The elastic constant C11 and longitudinal speed of sound of crystals of space group Fm-3m

We calculated the elastic constant C11 and longitudinal speed of sound of 11 crystals of space group Fm-3m with PET-MAD-S 1.6, using UPET, and collect the results here.

```
crystal	C11 (GPa)	longitudinal speed of sound (km/s)
Cs2WCl6	20.1	2.375
K2PtCl6	25.4	2.826
Cs2CdPbI6	32.7	2.417
Cs2LaAgCl6	40.1	3.138
Cs2SnF6	43.6	3.138
Cs2CdHgCl6	46.8	3.324
TaNb3	137.3	3.582
Nb3W	176.1	4.034
InPt7	253.0	3.702
AlPt7	290.0	4.036
AlRh7	365.2	6.042
```

Crystals with a higher elastic constant C11 mostly have a higher longitudinal speed of sound as well, though the trend is not strict. One exception is Cs2CdPbI6, with an elastic constant C11 of 32.7 GPa and a longitudinal speed of sound of 2.417 km/s, compared with K2PtCl6, with an elastic constant C11 of 25.4 GPa and a longitudinal speed of sound of 2.826 km/s. Its elastic constant C11 is higher, but its longitudinal speed of sound is lower. The elastic constant C11 spans from 20.1 GPa for Cs2WCl6 to 365.2 GPa for AlRh7. Averaged over the 5 crystals that contain caesium, the elastic constant C11 is 36.7 GPa. For the rest of the table it is 207.8 GPa.